## Table of effective electron mass, minimum direct gap and formation energy for crystals of four elements

For 13 crystals of four elements, the effective electron mass, minimum direct gap and formation energy were calculated at the PBE level using GPAW. The results are collected in the following table. The mean atomic mass column is derived from the formula of each crystal, not calculated. The calculations leave open whether each of these crystals can be made. Some exist only on paper.

| crystal | electron mass (mₑ) | minimum direct gap (eV) | mean atomic mass (u) | formation energy (eV/atom) |
|---|---|---|---|---|
| Sr2ZrGeO6 (Fm-3m) | 0.43 | 4.14 | 43.51 | -2.772 |
| NaYZr2O6 (Amm2) | 0.50 | 3.89 | 39.03 | -3.112 |
| NaZr2BiO6 (Amm2) | 0.52 | 3.81 | 51.04 | -2.580 |
| NaScZr2O6 (Amm2) | 0.60 | 3.68 | 34.64 | -3.019 |
| Sr3Zr2HfO9 (P-3m1) | 0.51 | 3.66 | 51.19 | -3.271 |
| ScTaPb2O6 (Pmm2) | 0.34 | 2.75 | 73.63 | -2.327 |
| Cs2CaZnBr6 (Fm-3m) | 0.32 | 2.50 | 85.07 | -1.681 |
| ScAl2BN4 (P3m1) | 0.81 | 2.36 | 20.72 | -1.000 |
| CaPbB4C4 (I422) | 0.29 | 1.14 | 33.86 | -0.002 |
| Cs2GePbI6 (P4/mmm) | 0.18 | 0.83 | 130.71 | -1.037 |
| Mg6ZnCdSe8 (C2/m) | 0.23 | 0.63 | 59.71 | -1.026 |
| K2SnI3Br3 (Fmm2) | 0.27 | 0.48 | 90.81 | -1.120 |
| TaNbCu2S6 (Pmc2_1) | 1.08 | 0.32 | 59.33 | -0.772 |

Crystals with a higher formation energy tend to have a smaller minimum direct gap. An exception: Sr2ZrGeO6 has a higher formation energy than Sr3Zr2HfO9 (-2.772 eV/atom and -3.271 eV/atom), but the minimum direct gap of Sr2ZrGeO6, 4.14 eV, is larger than that of Sr3Zr2HfO9, 3.66 eV. Likewise, ScAl2BN4 has a higher formation energy than K2SnI3Br3, -1.000 eV/atom against -1.120 eV/atom, while the minimum direct gap of ScAl2BN4 is larger than that of K2SnI3Br3, 2.36 eV against 0.48 eV.